## How crystals that contain niobium compare: density of states near the Fermi level, density and volume per atom

The table lists 10 crystals that contain niobium. For each one it gives the density of states near the Fermi level, density and volume per atom. All values were calculated with r2SCAN+rVV10 in VASP.

| crystal | structure | DOS within 0.2 eV of the Fermi level (states/eV per atom) | density (g/cm³) | volume per atom (Å³) |
|---|---|---|---|---|
| Nb3AlPtMo3 | Pmm2 | 1.14 | 10.03 | 16.322 |
| NbTe2 | P6_3/mmc | 0.99 | 7.02 | 27.463 |
| NbTeSe | P6_3mc | 0.98 | 6.63 | 25.014 |
| NbSe2 | P6_3/mmc | 0.93 | 6.17 | 22.493 |
| NbMoTe4 | Cm | 0.53 | 7.40 | 26.138 |
| NbWSe2S2 | P3m1 | 0.45 | 6.85 | 20.151 |
| NbMoS4 | P-6m2 | 0.42 | 4.65 | 18.888 |
| TaNbN2 | Pmmn | 0.40 | 11.74 | 10.671 |
| NbCo2Pt | P4/mmm | 0.33 | 12.76 | 13.200 |
| HfNb4C5 | R-3m | 0.24 | 8.88 | 11.412 |

As a rule, the density of states near the Fermi level goes up with the volume per atom. It is a tendency, not a law. NbMoTe4 and Nb3AlPtMo3 go against the trend. The volume per atom is 26.138 Å³ for NbMoTe4 and 16.322 Å³ for Nb3AlPtMo3. But the density of states near the Fermi level is 0.53 states/eV per atom for NbMoTe4 and 1.14 states/eV per atom for Nb3AlPtMo3, so it is lower for NbMoTe4.

On average, the volume per atom is 26.205 Å³ for the 3 crystals that contain tellurium, and 16.162 Å³ for the others. NbTe2 has the largest volume per atom in the table, at 27.463 Å³. TaNbN2 has the smallest, at 10.671 Å³.